For 11 sheets that contain sulfur, electron affinity, band gap and ionisation energy were calculated with r2SCAN+rVV10 in VASP and are tabulated below. The calculations use structures previously relaxed with r2SCAN+D3(BJ).

```
crystal            form  electron affinity (eV)  band gap (eV)  ionisation energy (eV)
HfTiSe2S2      2 layers                   5.530           0.34                     5.9
PtSeS          4 layers                   5.262           0.52                     5.8
HfSnS4         2 layers                   6.298           0.62                     6.9
ZrSn3S8        2 layers                   5.890           1.08                     7.0
Zr2HfSnS8      2 layers                   5.610           1.24                     6.8
Zr3Se2S4   single layer                   5.225           1.25                     6.5
WS2            4 layers                   4.054           1.26                     5.3
Sb2S3          3 layers                   4.122           1.49                     5.6
PtSn2S6        2 layers                   4.905           1.70                     6.6
WMo3S8     single layer                   4.287           1.81                     6.1
GaS        single layer                   3.452           2.99                     6.4
```

Electron affinity and band gap tend to move in opposite directions across the table. The trend does not hold for HfSnS4 and HfTiSe2S2: with a larger electron affinity (6.298 eV against 5.530 eV), HfSnS4 has a larger band gap (0.62 eV against 0.34 eV). Crystals that contain selenium (3 in total) average 0.70 eV in band gap, the others 1.52 eV.